## A table of Poisson's ratio, effective hole mass and elastic constant C11 for crystals of four elements

The table gives calculated Poisson's ratio, effective hole mass and elastic constant C11 for 9 crystals of four elements. The calculations were done in VASP at the rev-vdW-DF2 level.

```
crystal,structure,Poisson's ratio,hole mass (mₑ),C11 (GPa)
AlSiPS,P3m1,0.243,0.470,137.75
AlGePS,P3m1,0.237,0.390,127.17
AlSnPS,P3m1,0.239,0.315,104.27
Mg2Ga2Te2S3,P-3m1,0.248,0.254,87.44
GeSnTeS,R3m,0.235,0.146,87.39
Mg2Al2Te2S3,P-3m1,0.254,0.343,87.35
ZnSnSeS,R3m,0.306,0.409,76.54
Mg2In2Te2S3,P-3m1,0.279,0.251,68.17
Ag2PbSbI,P3m1,0.407,0.279,49.84
```

Crystals with a higher Poisson's ratio mostly have a lower elastic constant C11. AlSiPS and GeSnTeS depart from this pattern. The Poisson's ratio is higher for AlSiPS (0.243) than for GeSnTeS (0.235), yet the elastic constant C11 of AlSiPS, at 137.75 GPa, is higher than the 87.39 GPa found for GeSnTeS.